For 6 crystals of space group P6_3/mmc that contain carbon, the following table gives the lattice parameter a, density of states near the Fermi level and density as calculated with PW91 in VASP 6.6.1. The mean atomic mass is included for reference and follows from the formula alone.

```
crystal  a (Å)  DOS within 0.2 eV of the Fermi level (states/eV per atom)  density (g/cm³)  mean atomic mass (u)
Hf2InC   3.327                                                      0.252             11.3                120.95
Ti2CS    3.206                                                      0.267              4.6                 34.95
Nb2InC   3.196                                                      0.467              8.1                 78.16
Ta2InC   3.178                                                      0.427             12.8                122.18
Ti2InC   3.147                                                      0.325              6.1                 55.64
V2InC    3.028                                                      0.683              7.0                 57.18
```

A larger lattice parameter a mostly goes with a lower density of states near the Fermi level in this table, although the trend is not strict. Not every crystal fits, though. Nb2InC has a larger lattice parameter a than Ti2InC (3.196 Å against 3.147 Å), yet a higher density of states near the Fermi level (0.467 states/eV per atom against 0.325 states/eV per atom).

The lattice parameter a of Ti2CS, 3.206 Å, is very close to that of Nb2InC, 3.196 Å. Their density of states near the Fermi level is not: 0.267 states/eV per atom for Ti2CS and 0.467 states/eV per atom for Nb2InC. Here is a series in which a single element moves down its group: V2InC 3.028 Å, Nb2InC 3.196 Å, Ta2InC 3.178 Å. The lattice parameter a follows no steady direction.